### Bismuth-doped crystals: distance to the site's neighbours and maximum gap near the Fermi level

All distance to the site's neighbours and maximum gap near the Fermi level values in the following table come from r2SCAN+rVV10 calculations in the unnamed code. The table covers 10 bismuth-doped crystals.

| crystal | crystal structure | defect | mean distance to neighbours (Å) | max. gap near the Fermi level (eV) |
|---|---|---|---|---|
| CaWO4 | I4_1/a | Bi-doped, cell of 48 atoms | 2.4371 | 3.83 |
| Mg2ZnCdO4 | Amm2 | Bi-doped, cell of 32 atoms | 2.2356 | 2.20 |
| Ta2O5 | C2/c | Bi-doped, cell of 28 atoms | 2.0833 | 2.17 |
| SiN2 | Pa-3 | Bi-doped, cell of 48 atoms | 2.1860 | 2.07 |
| SnPb3O6 | R-3 | Bi-doped, cell of 40 atoms | 2.1305 | 0.74 |
| WMo3Te7S | Cm | Bi-doped, cell of 48 atoms | 2.8624 | 0.57 |
| NaSnP | P6_3mc | Bi-doped, cell of 24 atoms | 2.6708 | 0.53 |
| Si | Cmcm | Bi-doped, cell of 60 atoms | 2.6577 | 0.41 |
| Ge4TeSeS2 | Pm | Bi-doped, cell of 32 atoms | 2.7895 | 0.35 |
| GeSb4Te6S | P-3m1 | Bi-doped, cell of 36 atoms | 3.1333 | 0.28 |

On the whole, maximum gap near the Fermi level falls as distance to the site's neighbours rises in this table, though not in every case. There are exceptions, such as Bi-doped CaWO4 and Bi-doped SnPb3O6: Bi-doped CaWO4 has the larger distance to the site's neighbours (2.4371 Å against 2.1305 Å), yet its maximum gap near the Fermi level is larger (3.83 eV against 0.74 eV).